Calculated lattice parameter c and c-axis product of resistivity and mean free path of crystals of the NiAs type

This memo collects calculated lattice parameter c and c-axis product of resistivity and mean free path for 12 crystals of the NiAs type. The calculations were run with PBE in VASP.

| crystal | c (Å) | c-axis product of resistivity and mean free path (×10⁻¹⁶ Ω m²) |
|---|---|---|
| CuRh | 8.611 | 7.30 |
| NiS | 5.189 | 7.37 |
| NiAs | 5.050 | 7.76 |
| VSe | 5.812 | 8.14 |
| NiSb | 5.167 | 10.47 |
| MnSb | 5.600 | 10.78 |
| RhBi | 5.720 | 11.00 |
| NiBi | 5.261 | 11.09 |
| FeSb | 5.010 | 12.39 |
| VP | 6.259 | 12.81 |
| PtPb | 5.546 | 13.73 |
| VAs | 6.557 | 17.26 |

Knowing the c-axis product of resistivity and mean free path of a crystal in this table says little about its lattice parameter c. Of the crystals in the table, VAs has the largest c-axis product of resistivity and mean free path, at 17.26 ×10⁻¹⁶ Ω m², and CuRh has the smallest, at 7.30 ×10⁻¹⁶ Ω m². For NiAs 7.76 ×10⁻¹⁶ Ω m², NiSb 10.47 ×10⁻¹⁶ Ω m², NiBi 11.09 ×10⁻¹⁶ Ω m², where a single element moves down its group, the c-axis product of resistivity and mean free path goes up at each step.